The table covers 9 arsenic-doped crystals that contain carbon. Its columns give the density of states near the Fermi level, change in volume per atom, distance to the site's neighbours and substitution energy, computed with PBEsol in GPAW 26.7.0.

\begin{tabular}{lrrrrrr}
\hline
crystal & crystal structure & defect & DOS within 0.4 eV of the Fermi level (states/eV per atom) & change in volume (\%) & mean distance to neighbours (Å) & substitution energy (eV) \\
\hline
Si4GeC & P3m1 & As-doped, −2\% biaxial strain in the (0001) plane, cell of 24 atoms & 0.186 & -0.261 & 2.3418 & -0.1 \\
Si4Ge3C & Amm2 & As-doped, cell of 32 atoms & 0.143 & -0.215 & 2.3719 & -0.3 \\
Si6GeC & Pm & As-doped, cell of 32 atoms & 0.151 & 0.140 & 2.0716 & 0.4 \\
NbWSiC & Pmm2 & As-doped, cell of 32 atoms & 0.431 & 0.224 & 2.8122 & 0.1 \\
Si3Ge2SnC2 & Pmm2 & As-doped, +3\% biaxial strain in the (001) plane, cell of 32 atoms & 0.234 & 0.228 & 2.4617 & -0.2 \\
Si2Ge3C & Cm & As-doped, cell of 36 atoms & 0.127 & 0.239 & 2.0128 & 0.5 \\
Si5C & P-6m2 & As-doped, cell of 36 atoms & 0.184 & 0.631 & 2.3546 & 0.3 \\
Si7C & R3 & As-doped, cell of 32 atoms & 0.211 & 0.773 & 2.1405 & 0.4 \\
Si2GeC & P3m1 & As-doped, cell of 32 atoms & 0.161 & 4.798 & 2.4206 & -0.5 \\
\hline
\end{tabular}

Compare the substitution energy with the distance to the site's neighbours. In most cases the crystal whose substitution energy is higher has the smaller distance to the site's neighbours. As-doped NbWSiC and As-doped Si4Ge3C break the pattern. With 0.1 eV against −0.3 eV, As-doped NbWSiC has the higher substitution energy. Its distance to the site's neighbours of 2.8122 Å is larger than the 2.3719 Å of As-doped Si4Ge3C. The largest distance to the site's neighbours belongs to As-doped NbWSiC, with 2.8122 Å. The smallest distance to the site's neighbours belongs to As-doped Si2Ge3C, with 2.0128 Å.

We treat neutral defects only. Their energies refer to exchange of atoms with the pure elements.